The table below lists the volume per atom, minimum optical phonon frequency, band gap and maximum zone-centre phonon frequency without LO shift of 8 crystals that contain barium, and every value in it was calculated with PBEsol in Quantum ESPRESSO 7.5.

```
crystal,structure,volume per atom (Å³),min. optical phonon at Γ (cm⁻¹),band gap (eV),"max. phonon at Γ, no LO shift (cm⁻¹)"
KBaZrNbO6,F-43m,13.7,106,2.30,836
BaTeO4,F-43m,20.9,-200,2.12,800
BaAl2,cubic Laves,24.8,97,0.00,266
BaTiSe3,P3m1,26.2,78,0.49,295
BaAlSi,P-6m2,26.9,117,0.00,417
Ba2AuN,R3m,27.0,55,0.81,339
Ba3SnO,Pm-3m,31.6,41,0.00,175
BaNa2,P6_3/mmc,43.7,34,0.00,157
```

It can also help to split the table into groups. The 3 crystals that contain oxygen have a mean band gap of 1.47 eV, while the rest have a mean of 0.26 eV. There is a clear trend between the band gap and the maximum zone-centre phonon frequency without LO shift. On the whole, the crystals with a larger band gap also show a higher maximum zone-centre phonon frequency without LO shift. We should not expect the rule to hold for every pair. For BaTiSe3 and BaAlSi, the band gap values are 0.49 eV and 0.00 eV, so BaTiSe3 has the larger one, but the maximum zone-centre phonon frequency without LO shift values are 295 cm⁻¹ and 417 cm⁻¹, and the maximum zone-centre phonon frequency without LO shift of BaTiSe3 is lower. Band gaps from PBEsol are generally smaller than what measurements give, and this should be kept in mind when reading them. Before moving on, check the sign of every phonon frequency in the table. A negative entry is the usual way of writing an imaginary frequency, and such a frequency means the structure is not stable in this form.